## Table: maximum gap near the Fermi level and defect formation energy for cadmium vacancies

The following table gives the maximum gap near the Fermi level and defect formation energy of 16 cadmium vacancies. Every value in it was calculated with r2SCAN in GPAW 26.7.0.

```
crystal      crystal structure                                                defect  max. gap near the Fermi level (eV)  defect formation energy (eV)
CsCdCl3       cubic perovskite                          Cd vacancy, cell of 39 atoms                                 3.0                           5.5
Cd4SeS3                   P3m1            Cd vacancy (site 3 of 4), cell of 31 atoms                                 1.5                           4.3
Cd2PbTe2Se                  Cm            Cd vacancy (site 4 of 4), cell of 35 atoms                                 1.5                           2.4
Cd2SeS                    P3m1   Cd vacancy (next to 3 S and 1 Se), cell of 31 atoms                                 1.4                           4.3
Zn3Cd4SeS6                 R3m            Cd vacancy (site 2 of 4), cell of 41 atoms                                 1.3                           4.2
Cd5Te4Se                   R3m            Cd vacancy (site 3 of 5), cell of 29 atoms                                 1.3                           3.3
ZnCd2SeS2                I-4m2                          Cd vacancy, cell of 29 atoms                                 1.2                           3.5
Cd4Se3S                   P3m1            Cd vacancy (site 3 of 4), cell of 31 atoms                                 1.2                           3.8
Cd2TeSe                    R3m  Cd vacancy (next to 3 Se and 1 Te), cell of 27 atoms                                 1.1                           3.3
ZnCd4Te5                   R3m            Cd vacancy (site 4 of 4), cell of 29 atoms                                 1.0                           2.9
Zn2Cd3TeSe4               Imm2  Cd vacancy (next to 2 Se and 2 Te), cell of 29 atoms                                 1.0                           2.4
Cd4Hg2Se3S3                 Cm            Cd vacancy (site 4 of 4), cell of 23 atoms                                 0.8                           3.9
Cd5Te4S                    R3m            Cd vacancy (site 4 of 5), cell of 29 atoms                                 0.6                           2.8
NaCdSb                    Pnma                          Cd vacancy, cell of 23 atoms                                 0.5                           1.3
HgCdTe2                   P3m1                          Cd vacancy, cell of 35 atoms                                 0.4                           2.6
CdCu2SnTe4               I-42m                          Cd vacancy, cell of 31 atoms                                 0.2                           1.7
```

As a rough rule, the higher the defect formation energy, the larger the maximum gap near the Fermi level, with some exceptions. Not every pair fits. For the Cd vacancy in Cd4Hg2Se3S3 and the Cd vacancy in Cd2PbTe2Se the defect formation energy is 3.9 eV and 2.4 eV, the maximum gap near the Fermi level 0.8 eV and 1.5 eV, so the Cd vacancy in Cd4Hg2Se3S3 has the smaller maximum gap near the Fermi level in spite of its higher defect formation energy. At one end of the range in maximum gap near the Fermi level stands the Cd vacancy in CsCdCl3 with 3.0 eV, at the other the Cd vacancy in CdCu2SnTe4 with 0.2 eV.